## Computed density, lattice parameter a and formation energy for a set of crystals of space group P4/nmm that contain silicon

We calculate the density, lattice parameter a and formation energy of 6 crystals of space group P4/nmm that contain silicon with LDA, using CP2K 2026.2, and collect the results in the table below. You do not need a calculation for the mean atomic mass, since the formula already gives it.

| crystal | mean atomic mass (u) | density (g/cm³) | a (Å) | formation energy (eV/atom) |
|---|---|---|---|---|
| CoNiSi4 | 38 | 5.16 | 3.7332 | -0.4829 |
| NaGaSi | 40 | 3.35 | 4.1017 | -0.0274 |
| NaAlSi | 26 | 2.17 | 4.0654 | -0.0894 |
| ZrCuSiAs | 64 | 6.94 | 3.6101 | -0.6965 |
| ZrSiTe | 82 | 6.67 | 3.6950 | -0.8871 |
| ZrSiS | 50 | 5.17 | 3.4953 | -1.4507 |

NaGaSi has the highest formation energy in the table, -0.0274 eV/atom, and ZrSiS has the lowest, -1.4507 eV/atom. As the formation energy rises, the lattice parameter a tends to rise too. The tendency breaks for ZrCuSiAs and ZrSiTe. With -0.6965 eV/atom against -0.8871 eV/atom, the formation energy of ZrCuSiAs is higher, yet its lattice parameter a (3.6101 Å) is smaller than that of ZrSiTe (3.6950 Å). The 3 crystals that contain zirconium have a mean formation energy of -1.0114 eV/atom. The others average -0.1999 eV/atom.